This table holds mean nearest-neighbour distance and effective electron mass of 12 crystals of space group Cm. None of it is measured. I calculated everything with PBE in SIESTA 5.4.2. These results say nothing about whether each crystal can actually be made, and some have never left paper.

```
crystal,mean nearest-neighbour distance (Å),electron mass (mₑ)
Cd3TeSeS,2.6197,0.1
Cd3HgS4,2.5750,0.1
Al2In3Sb2P3,2.5231,0.1
Al4GaIn2As6P,2.4861,0.1
Bi2Sb2PClO4,2.3624,0.4
Sc3AlGa2N6,1.9888,0.3
Al6PN5,1.9408,0.3
ScAl2GaN4,1.9399,0.3
GaAlN2,1.9236,0.2
Al3GaO6,1.8370,0.4
ScAl2GaO6,1.8365,0.4
Cs2NaLiH4O4,1.4853,0.5
```

Crystals with a larger mean nearest-neighbour distance mostly have a smaller effective electron mass. One exception: Bi2Sb2PClO4 has a larger mean nearest-neighbour distance than GaAlN2, 2.3624 Å against 1.9236 Å, but its effective electron mass is larger, 0.4 mₑ against 0.2 mₑ. Of all entries, Cd3TeSeS has the largest mean nearest-neighbour distance (2.6197 Å) and Cs2NaLiH4O4 the smallest (1.4853 Å).